# Calculated density of states near the Fermi level, minimum optical phonon frequency and maximum zone-centre phonon frequency without LO shift of crystals that contain tellurium

Each row of the table is one of 13 crystals that contain tellurium. The density of states near the Fermi level, minimum optical phonon frequency and maximum zone-centre phonon frequency without LO shift are given for each. The calculations used PBEsol and were run in VASP.

```
crystal   structure  DOS within 0.2 eV of the Fermi level (states/eV per atom)  min. optical phonon at Γ (cm⁻¹)  max. phonon at Γ, no LO shift (cm⁻¹)
Cd3SnTe4      Pm-3m                                                       0.21                               31                                122.94
BiSbTe2S         Cm                                                       0.12                               35                                212.83
ZnNiTe2       P-3m1                                                       0.58                               87                                180.18
GaInTe2        R-3m                                                       0.42                               89                                138.33
Cd3SnTe4     P4/mmm                                                       0.29                               21                                129.09
AlCuTe2        R-3m                                                       0.46                               54                                308.27
Hg2TeS          R3m                                                       0.09                               19                                239.24
ZrTe2     CdI2 type                                                       0.35                              100                                221.31
Cd2TeSe        R-3m                                                       0.32                               38                                135.50
PtTe        WC type                                                       0.59                               57                                 70.31
GaInTe2      P4/mmm                                                       0.43                               35                                136.83
InAuTe2        R-3m                                                       0.55                               52                                120.05
TlAuTe2       I-4m2                                                       0.50                               40                                138.54
```

Start with the extremes. PtTe has the highest density of states near the Fermi level in the table, at 0.59 states/eV per atom. Hg2TeS has the lowest, at 0.09 states/eV per atom. A rough rule holds in this set. A higher minimum optical phonon frequency tends to come with a higher density of states near the Fermi level. Treat it as a tendency only. The trend does not hold for every pair. Compare ZrTe2 with InAuTe2. The minimum optical phonon frequency of ZrTe2 is 100 cm⁻¹, that of InAuTe2 is 52 cm⁻¹. But the density of states near the Fermi level of ZrTe2 is lower, at 0.35 states/eV per atom against 0.55 states/eV per atom. Another exception is GaInTe2 (R-3m) compared with TlAuTe2. The minimum optical phonon frequency of GaInTe2 (R-3m) is higher (89 cm⁻¹ vs. 40 cm⁻¹). Its density of states near the Fermi level, however, is lower (0.42 states/eV per atom vs. 0.50 states/eV per atom).